This table records the calculated density and minimum optical phonon frequency for 17 crystals that contain palladium. All calculations were done with PET-OMAD-S in UPET.

| crystal | structure | density (g/cm³) | min. optical phonon at Γ (cm⁻¹) |
|---|---|---|---|
| CoPdO2 | R-3m | 8.1 | 153.4 |
| LiPd2Ge | Heusler | 9.1 | 132.5 |
| YPdBi | half-Heusler | 9.2 | 128.6 |
| SrPd2P2 | I4/mmm | 7.0 | 88.5 |
| KNaPdH4 | I-4m2 | 2.6 | 87.1 |
| VPdGe | P4/nmm | 8.8 | 81.5 |
| ScPd2Sn | Heusler | 9.2 | 81.2 |
| HfPdGe | P4/nmm | 11.2 | 75.2 |
| BaSrPd4P4 | C2/m | 7.2 | 68.8 |
| BaPd5 | P6/mmm | 9.9 | 63.5 |
| InAu2Pd | P3m1 | 14.5 | 60.5 |
| PdSe2 | Pa-3 | 7.5 | 54.4 |
| CaZrPd2Pb | Cmmm | 8.9 | 47.2 |
| PdPt3Si3Ge | Pm | 11.7 | 32.8 |
| NaPdPSe4 | I4/mcm | 4.4 | 32.3 |
| ZnAl4Ag2Pd | Amm2 | 6.6 | 27.8 |
| Ag2PdBr4 | P4/mmm | 6.2 | -76.2 |

Of the crystals in the table, InAu2Pd had the highest density, at 14.5 g/cm³, and KNaPdH4 the lowest density, at 2.6 g/cm³. No clear connection between the density and the minimum optical phonon frequency was found in this set. The 3 crystals that contain phosphorus had a mean density of 6.2 g/cm³, against 8.8 g/cm³ for the remaining crystals.

Where the table showed a negative phonon frequency, this represented an imaginary mode, and the structure in question was recorded as not stable in this form. Whether all of these crystals can be made was not settled by these calculations. Some of them exist only on paper.